Calculations with PET-OMat-S in UPET gave the longitudinal speed of sound and Debye temperature of 8 crystals that contain aluminium shown in the table.

```
crystal                longitudinal speed of sound (km/s)  elastic Debye temperature (K)
Sc3Al3Ga2In3BN12 (P3)                                 7.1                            546
HfTaAlN3 (P3m1)                                       6.1                            501
TiAlCoAg (Pmmm)                                       5.3                            355
Al3Ga2As2N3 (Cm)                                      5.2                            353
AlCdAsSe (R3m)                                        4.4                            265
AlAgSeS (Cc)                                          4.3                            240
AlTlAsP (Pmm2)                                        4.2                            261
Al2GaTe3 (C2/m)                                       3.8                            240
```

The largest value of longitudinal speed of sound belongs to Sc3Al3Ga2In3BN12 (7.1 km/s), the smallest to Al2GaTe3 (3.8 km/s). Longitudinal speed of sound and Debye temperature tend to rise together across the table. One exception: longitudinal speed of sound is 4.3 km/s for AlAgSeS and 4.2 km/s for AlTlAsP, while Debye temperature is 240 K for AlAgSeS and 261 K for AlTlAsP, so the Debye temperature of AlAgSeS is lower despite its higher longitudinal speed of sound. For the 3 entries that contain nitrogen, the mean longitudinal speed of sound is 6.1 km/s. It is 4.4 km/s for all other entries. These calculations do not show whether all of these crystals can be made. Some exist only on paper.